### The Debye temperature and volume per atom of crystals of four elements from calculation

I ran SevenNet-l3i5 calculations in SevenNet for 8 crystals of four elements, and the table gives their Debye temperature and volume per atom. The mean atomic mass column is derived from the formulas, not from the calculations.

```
crystal             elastic Debye temperature (K)  volume per atom (Å³)  mean atomic mass (u)
AlBBiAs (P3m1)                             250.48                 22.71                  80.4
Hf2TiMoSi4 (Pm)                            400.48                 15.82                  76.6
Si2Ge2PbC (Imm2)                           239.82                 20.52                  70.1
Al6NiRh2Ru3 (Immm)                         414.43                 13.34                  60.8
TaNb5As2P4 (Imm2)                          451.03                 16.77                  76.6
Ba2MnCdO4 (P4/mmm)                         296.97                 17.90                  63.3
HfTiNb2O8 (Cmm2)                           503.01                 12.06                  45.0
BaGa2Si2O8 (P-3)                           385.43                 15.72                  35.5
```

- Where the Debye temperature is higher, the volume per atom is mostly smaller.
- An exception to this is TaNb5As2P4. Its Debye temperature (451.03 K) is higher than that of BaGa2Si2O8 (385.43 K), yet its volume per atom (16.77 Å³) is larger than the 15.72 Å³ of BaGa2Si2O8.
- Of the crystals in the table, HfTiNb2O8 has the highest Debye temperature, at 503.01 K, and Si2Ge2PbC has the lowest Debye temperature, at 239.82 K.